### Crystals of four elements: net spin moments per atom

The table lists the net spin moments per atom of 8 crystals of four elements, calculated with LDA in PySCF. Structural relaxation preceded these calculations and was carried out with PBE. No calculation is involved in the mean atomic mass, which is determined by the formula.

```
crystal             mean atomic mass (u)  net moment per atom (μB)
ZrTiCr2N4 (P4/mmm)                 37.39                       0.7
LaSmCrGa6 (F-43m)                  84.40                       0.8
ScMn2BiO6 (R3)                     45.98                       0.8
VFeCoGe (F-43m)                    59.59                       0.5
LaLuCrGa6 (F-43m)                  87.13                       0.2
Mn2CoCuGe2 (P-6m2)                 62.94                       1.0
NdBi2BrO4 (P4/mmm)                 88.26                       0.4
GdBi2BrO4 (P4/mmm)                 89.89                       0.9
```

At 1.0 μB, the net spin moment per atom of Mn2CoCuGe2 is the largest in the set. That of LaLuCrGa6, 0.2 μB, is the smallest. No consistent relation between the mean atomic mass and the net spin moment per atom is apparent here. NdBi2BrO4 and GdBi2BrO4 match closely in mean atomic mass (88.26 u, 89.89 u) but not in net spin moment per atom (0.4 μB, 0.9 μB).